**Crystals of space group R-3m that contain carbon: minimum optical phonon frequency and phonon-limited resistivity at 300 K**

For 16 crystals of space group R-3m that contain carbon I calculated the minimum optical phonon frequency and phonon-limited resistivity at 300 K with PBEsol, using the unnamed code. The results are in the table below.

```
crystal  min. optical phonon at Γ (cm⁻¹)  resistivity from phonons at 300 K (μΩ cm)
Ti2CO                              246.4                                      13.43
Zr2CN                              172.7                                      11.75
HfNbC2                             153.5                                      18.40
ZrAlC2                             191.3                                      19.38
ZrTiC2                             225.3                                      15.65
TaVC2                              130.3                                      31.13
Hf2CN                              126.5                                      10.15
ZrVC2                              189.8                                      36.45
ScNbC2                             209.1                                      20.50
TiVC2                              236.6                                      22.82
Y2C                                134.9                                      49.63
V2AlC                              177.0                                      32.17
Hf2AlC                             134.3                                      16.10
Hf2GaC                             117.8                                      15.77
TaNbC2                             106.8                                      18.02
ZrTaC2                             153.1                                      15.41
```

Knowing the minimum optical phonon frequency of a crystal here tells you little about its phonon-limited resistivity at 300 K. With almost equal minimum optical phonon frequencies, 191.3 cm⁻¹ for ZrAlC2 and 189.8 cm⁻¹ for ZrVC2, the two still differ clearly in phonon-limited resistivity at 300 K: 19.38 μΩ cm against 36.45 μΩ cm.